Table of density and volume per atom for crystals that contain sulfur

This table covers 11 crystals that contain sulfur. Its columns hold the density and volume per atom, which we obtain from r2SCAN+rVV10 calculations in VASP 6.6.1.

| crystal | structure | density (g/cm³) | volume per atom (Å³) |
|---|---|---|---|
| HgPbS2 | P-6m2 | 6.1 | 32.1 |
| Pb2SeS | P4/nmm | 7.9 | 27.5 |
| As4Te3S3 | Cm | 5.1 | 25.3 |
| Ga2TeS2 | I4_1md | 4.4 | 25.3 |
| CdSnS2 | P4mm | 5.0 | 24.5 |
| MnSb2S4 | C2/m | 4.3 | 23.5 |
| HfPtSe2S2 | Pm | 7.5 | 22.0 |
| GeSeS | P6_3mc | 4.8 | 21.4 |
| Pt2Se3S | Pm | 8.8 | 20.7 |
| TaS2 | R3m | 6.9 | 19.6 |
| GeS | rock salt | 4.5 | 19.4 |

Pt2Se3S has the highest density in the table, 8.8 g/cm³, and MnSb2S4 has the lowest density, 4.3 g/cm³. We see no clear link between the density and the volume per atom here. To get the density, take the mean atomic mass in u, divide it by the volume per atom in Å³, and multiply by 1.6605. The result is in g/cm³. On average, the density is 7.2 g/cm³ for the 4 crystals that contain selenium and 5.2 g/cm³ for the others.